For each of 7 point defects in crystals that contain barium, the table gives the change in volume per atom and gap between filled and empty levels as calculated with HISS in the unnamed code.

```
crystal	crystal structure	defect	change in volume (%)	gap between filled and empty levels (eV)
BaWO4	I4_1/a	S-doped, cell of 24 atoms	5.0	5.324
Ba2LaTaO6	R-3	P-doped, cell of 30 atoms	4.0	1.199
Ba2CuO2F	R-3m	Mg-doped, cell of 42 atoms	0.8	0.710
Ba2LaRuO6	P-1	F-doped, cell of 40 atoms	0.6	2.045
BaSi2	Pnma	Mn-doped, cell of 24 atoms	0.3	0.680
BaLaAlS4	P2_1/m	Gd-doped, cell of 28 atoms	-0.7	3.051
BaO	NiAs type	Ca-doped, cell of 36 atoms	-1.7	4.480
```

The largest gap between filled and empty levels belongs to S-doped BaWO4 and the smallest gap between filled and empty levels to Mn-doped BaSi2. The data show no evident relation between the gap between filled and empty levels and the change in volume per atom.